Listed are 8 crystals that contain tellurium together with their Poisson's ratio, elastic constant C12 and volume per atom. The numbers come from calculations with PET-OMat-S, run in UPET 0.3.1.

| crystal | Poisson's ratio | C12 (GPa) | volume per atom (Å³) |
|---|---|---|---|
| HgTe (P3_221) | 0.22 | 2 | 33.80 |
| Sr4TeSe3 (Pm-3m) | 0.23 | 14 | 33.10 |
| GeSn4Te5 (R-3m) | 0.27 | 18 | 31.64 |
| Al2CuAsTe2 (I-4m2) | 0.29 | 26 | 26.41 |
| ZnHgTeSe (R3m) | 0.32 | 28 | 30.14 |
| Mg6Te5Se (P31m) | 0.34 | 31 | 33.14 |
| MgCd5Te3Se3 (P3m1) | 0.34 | 32 | 32.58 |
| Zn2HgTe2Se (P3m1) | 0.39 | 29 | 29.87 |

The Poisson's ratio spans a range from 0.22 for HgTe up to 0.39 for Zn2HgTe2Se, which mark the lowest and highest values in the set. As a rough rule in this set, the higher the Poisson's ratio, the higher the elastic constant C12, with some pairs breaking the pattern. There are exceptions, Zn2HgTe2Se among them. Its Poisson's ratio (0.39) is higher than that of MgCd5Te3Se3 (0.34), while its elastic constant C12 (29 GPa) is lower than that of MgCd5Te3Se3 (32 GPa).